Table of effective hole mass and minimum direct gap for crystals that contain lithium

The table below lists the effective hole mass and minimum direct gap of 8 crystals that contain lithium, as calculated with WC in GPAW 26.7.0. All structures were relaxed beforehand with PBEsol, and these geometries were kept for the present calculations.

```
crystal     structure  hole mass (mₑ)  minimum direct gap (eV)
LiIn3P2Te2      P-4m2             0.2                     0.70
LiIn2AgSe4        I-4             0.3                     0.75
LiIn2AgTe4        I-4             0.2                     0.79
LiIn2AgS4         I-4             0.5                     1.22
LiTa2AuO6          R3             1.4                     1.66
Li2O            Pn-3m             2.0                     3.14
NaLiTa2O6          R3             2.3                     3.33
LiNO3            R-3c             3.6                     3.42
```

Descending the group for the exchanged element (LiIn2AgS4 0.5 mₑ, LiIn2AgSe4 0.3 mₑ, LiIn2AgTe4 0.2 mₑ), each step lowers the effective hole mass. A broad positive relation between minimum direct gap and effective hole mass is observed: a larger minimum direct gap mostly goes with a larger effective hole mass. This does not hold for LiIn2AgTe4 compared with LiIn2AgSe4. With a larger minimum direct gap, 0.79 eV versus 0.75 eV, LiIn2AgTe4 nonetheless has a smaller effective hole mass, 0.2 mₑ versus 0.3 mₑ. For the subset of 4 crystals that contain indium, the average effective hole mass amounts to 0.3 mₑ, whereas the other crystals average 2.3 mₑ. No statement on the synthesis of these crystals is implied by the calculations, and a number of them are hypothetical.